## Computed values of density, phonon-limited resistivity at 300 K and electron mean free path at 300 K for crystals that contain tin

For 16 crystals that contain tin, the density, phonon-limited resistivity at 300 K and electron mean free path at 300 K were calculated with r2SCAN, using the unnamed plane-wave code, and the results are collected in the following table.

| crystal | structure | density (g/cm³) | resistivity from phonons at 300 K (μΩ cm) | electron mean free path at 300 K (nm) |
|---|---|---|---|---|
| Ca3SnN | Pm-3m | 3.6 | 53 | 5 |
| SnP | I4mm | 5.6 | 9 | 15 |
| SnAs | rock salt | 6.8 | 9 | 10 |
| SnSb | rock salt | 6.9 | 11 | 10 |
| V2SnC | P6_3/mmc | 7.2 | 25 | 4 |
| In2Cu2SnSb | P-4m2 | 7.6 | 11 | 12 |
| CuAgSn | R-3m | 8.3 | 10 | 13 |
| NiSn | NiAs type | 8.7 | 6 | 15 |
| NiAuSn4 | P4/mmm | 8.9 | 14 | 8 |
| AuPdSn4 | P4/mmm | 9.0 | 17 | 7 |
| Ni3Sn | I4/mmm | 9.7 | 7 | 14 |
| InAg6Sn | Fm-3m | 9.8 | 8 | 13 |
| AuPdSn2 | P-3m1 | 10.5 | 12 | 10 |
| CoAuSn2 | P-3m1 | 10.6 | 11 | 10 |
| IrSn2 | fluorite | 11.0 | 15 | 9 |
| AuSn | P2_1/m | 11.8 | 13 | 7 |

The highest phonon-limited resistivity at 300 K in the table is found for Ca3SnN, at 53 μΩ cm, and the lowest phonon-limited resistivity at 300 K for NiSn, at 6 μΩ cm. As a rule, though not without exceptions, the electron mean free path at 300 K is shorter for those crystals whose phonon-limited resistivity at 300 K is higher. An exception to this is found in In2Cu2SnSb and SnAs. The phonon-limited resistivity at 300 K of In2Cu2SnSb is higher (11 μΩ cm against 9 μΩ cm), yet its electron mean free path at 300 K is longer, at 12 nm compared with 10 nm. Likewise, the tendency is not followed by IrSn2 and AuSn. For IrSn2, a phonon-limited resistivity at 300 K of 15 μΩ cm is found, against 13 μΩ cm for AuSn, while the electron mean free path at 300 K of IrSn2 (9 nm) is longer than that of AuSn (7 nm).